**Minimum direct gap, electron affinity and ionisation energy of films with (110) faces**

This table gives minimum direct gap, electron affinity and ionisation energy for 8 films with (110) faces. The values are not measured. They were calculated with PBEsol+D3(BJ), using GPAW 26.7.0. All structures had first been relaxed with PBEsol. The properties were then calculated with another method.

\begin{tabular}{lrrrrr}
\hline
crystal & crystal structure & film & minimum direct gap (eV) & electron affinity (eV) & ionisation energy (eV) \\
\hline
Na4H3F(110) & P4/mmm & 4.7 Å & 3.322 & 0.95 & 4.2 \\
AlN(110) & zinc blende & 7.7 Å & 2.619 & 3.20 & 5.5 \\
Al7Sb2As5(110) & – & 14 Å, Sb at the surface & 0.866 & 4.54 & 4.7 \\
Na2HF(110) & P4/mmm & 7.0 Å & 3.930 & 0.70 & 4.5 \\
SiO2(110) & C222\_1 & 4.3 Å & 5.857 & 2.28 & 8.1 \\
Be3Te2O(110) & – & 12 Å, O at the surface & 0.677 & 3.55 & 4.2 \\
AlAs(110) & – & 14 Å, As at the surface & 1.317 & 4.61 & 5.4 \\
MgSiAs2(110) & I-42d & 6.3 Å & 0.374 & 4.73 & 5.1 \\
\hline
\end{tabular}

The minimum direct gap is largest for SiO2(110), at 5.857 eV, and smallest for MgSiAs2(110), at 0.374 eV. Crystals with a larger electron affinity mostly have a smaller minimum direct gap. This is a tendency, not a strict rule. Compare AlAs(110) and Be3Te2O(110). AlAs(110) has the larger electron affinity, 4.61 eV against 3.55 eV. Its minimum direct gap, however, is larger: 1.317 eV against 0.677 eV. For the 3 crystals that contain arsenic, the mean minimum direct gap is 0.852 eV, compared with 3.281 eV for the others.